## Crystals of space group Pmm2 that contain sulfur compared by lattice parameter c, mean nearest-neighbour distance and density

For 11 crystals of space group Pmm2 that contain sulfur, the lattice parameter c, mean nearest-neighbour distance and density listed here come from calculations with rev-vdW-DF2, carried out in CP2K. Unlike the other columns, the mean atomic mass needs no calculation of this kind, since it comes straight from the formula.

| crystal | c (Å) | mean nearest-neighbour distance (Å) | mean atomic mass (u) | density (g/cm³) |
|---|---|---|---|---|
| Hg3SnTeS3 | 8.2834 | 2.79 | 118 | 8.062 |
| CdHg3TeS3 | 8.1451 | 2.76 | 117 | 8.355 |
| ZrWS2 | 5.7385 | 2.53 | 85 | 8.798 |
| Ti2ReWS8 | 5.6432 | 2.40 | 60 | 5.455 |
| Nb2ReWS8 | 5.6101 | 2.42 | 68 | 6.065 |
| NbWMo2S8 | 5.5873 | 2.43 | 60 | 5.462 |
| Mo2SeS3 | 5.5751 | 2.44 | 61 | 5.380 |
| NbW2MoS8 | 5.5671 | 2.42 | 68 | 6.204 |
| ReWMo2S8 | 5.5113 | 2.41 | 68 | 6.292 |
| WMo3S8 | 5.5090 | 2.42 | 61 | 5.569 |
| V2ReWS8 | 5.4677 | 2.37 | 61 | 5.794 |

Of all the crystals listed, Hg3SnTeS3 has the largest lattice parameter c, namely 8.2834 Å, and V2ReWS8 the smallest, namely 5.4677 Å. There is a general trend linking the two properties. Crystals whose mean nearest-neighbour distance is larger mostly have a lattice parameter c that is larger too. The trend does not always hold. Mo2SeS3 has a larger mean nearest-neighbour distance than Ti2ReWS8 (2.44 Å against 2.40 Å), yet its lattice parameter c is smaller: 5.5751 Å compared with 5.6432 Å. The 8 crystals in the table that contain tungsten have a mean lattice parameter c of 5.5793 Å, compared with 7.3345 Å for the rest.